**Table of band gap, longitudinal speed of sound and Poisson's ratio for crystals that contain chlorine**

The table lists the band gap, longitudinal speed of sound and Poisson's ratio of 15 crystals that contain chlorine, calculated with r2SCAN in the unnamed plane-wave code. Calculations of this kind do not show whether all of these crystals can be made. Some exist only on paper.

| crystal | structure | band gap (eV) | longitudinal speed of sound (km/s) | Poisson's ratio |
|---|---|---|---|---|
| Rb3W2Cl9 | P6_3/mmc | 1.39 | 2.6 | 0.27 |
| Rb2WCl6 | Fm-3m | 0.00 | 2.6 | 0.28 |
| K2WCl6 | Fm-3m | 0.00 | 2.9 | 0.30 |
| Cu4Br3Cl | P-43m | 0.92 | 3.6 | 0.40 |
| Cu2BrCl | P-4m2 | 0.94 | 3.7 | 0.41 |
| Th2BrN2Cl | P4mm | 2.91 | 3.8 | 0.25 |
| K2InAgCl6 | Fm-3m | 1.55 | 3.8 | 0.35 |
| BaSrAsCl | P4/mmm | 0.00 | 4.0 | 0.24 |
| CoPtCl6 | R-3 | 1.30 | 4.0 | 0.25 |
| KCl | rock salt | 5.83 | 4.1 | 0.27 |
| K2AlAgCl6 | Fm-3m | 2.88 | 4.2 | 0.34 |
| ThNCl | P4/nmm | 2.82 | 4.3 | 0.28 |
| BaSrPCl | P4/mmm | 0.00 | 4.3 | 0.24 |
| LaClO | P4/nmm | 4.57 | 4.8 | 0.29 |
| MgZr2As3Cl | P4/mmm | 0.00 | 5.5 | 0.26 |

No clear connection between the band gap and the longitudinal speed of sound appears in these data.